The table lists the density and volume per atom of 10 crystals that contain bismuth, calculated with MACE-MPA-0 in MACE. The formula alone fixes the mean atomic mass, so it is not a result of the calculations.

\begin{tabular}{lrrrr}
\hline
crystal & structure & mean atomic mass (u) & density (g/cm³) & volume per atom (Å³) \\
\hline
LuBi & rock salt & 192.0 & 10.661 & 29.90 \\
Ba2NbBiO6 & Fm-3m & 67.3 & 6.726 & 16.60 \\
Ba3La2Bi3 & P-4m2 & 164.6 & 6.349 & 43.04 \\
Sr2MgCd3Bi2Sb2 & Cm & 119.8 & 6.204 & 32.07 \\
NaBiSe2 & Fd-3m & 97.5 & 5.876 & 27.55 \\
Bi4Se4ICl3 & Pm & 115.4 & 5.832 & 32.87 \\
NaSr3BiO6 & R-3c & 53.7 & 5.622 & 15.87 \\
BaLaBiH8 & C2 & 44.8 & 5.167 & 14.41 \\
AlBiO4 & P3\_121 & 50.0 & 5.133 & 16.17 \\
Al6GaBiAs6 & R3m & 63.6 & 4.304 & 24.53 \\
\hline
\end{tabular}

Crystals with a higher mean atomic mass mostly have a larger volume per atom as well. Compare LuBi with Bi4Se4ICl3: mean atomic mass 192.0 u against 115.4 u, volume per atom 29.90 Å³ against 32.87 Å³. The mean atomic mass of LuBi is higher, and still its volume per atom is smaller. For the 3 crystals that contain oxygen, the mean volume per atom is 16.21 Å³. For the rest it is 29.20 Å³.